**Summary of calculated Fermi velocity, transverse speed of sound, longitudinal speed of sound and Poisson's ratio in crystals that contain molybdenum**

This table covers 10 crystals that contain molybdenum. The Fermi velocity, transverse speed of sound, longitudinal speed of sound and Poisson's ratio shown for each were computed with PBEsol, and the runs were done in the unnamed code.

| crystal | mean Fermi velocity (×10⁵ m/s) | transverse speed of sound (km/s) | longitudinal speed of sound (km/s) | Poisson's ratio |
|---|---|---|---|---|
| NiPtMo2 (Pmm2) | 3.332 | 3.089 | 5.8 | 0.3055 |
| TiCo2Mo (Cmmm) | 3.414 | 2.808 | 6.1 | 0.3676 |
| TiCu2Mo (Pmmm) | 3.667 | 2.691 | 5.6 | 0.3491 |
| AlMo3 (Immm) | 3.879 | 3.474 | 6.5 | 0.3020 |
| Mo2SiC (Pmm2) | 4.056 | 3.537 | 7.0 | 0.3313 |
| CuIrWMo (Pmm2) | 4.107 | 2.773 | 5.4 | 0.3200 |
| NbMoN2 (Imm2) | 4.958 | 4.973 | 8.6 | 0.2477 |
| TiNbMo2 (F-43m) | 5.333 | 2.600 | 5.7 | 0.3712 |
| WMoN2 (Pmm2) | 5.615 | 3.610 | 6.9 | 0.3117 |
| TaNbMo2 (Cmm2) | 6.151 | 2.680 | 5.4 | 0.3384 |

The Fermi velocity and the transverse speed of sound do not show any clear connection across these crystals. In this table, TaNbMo2 has the highest Fermi velocity, at 6.151 ×10⁵ m/s, and NiPtMo2 the lowest, at 3.332 ×10⁵ m/s. Taking only the 3 crystals that contain niobium, the mean Fermi velocity is 5.481 ×10⁵ m/s. The remaining crystals average 4.010 ×10⁵ m/s.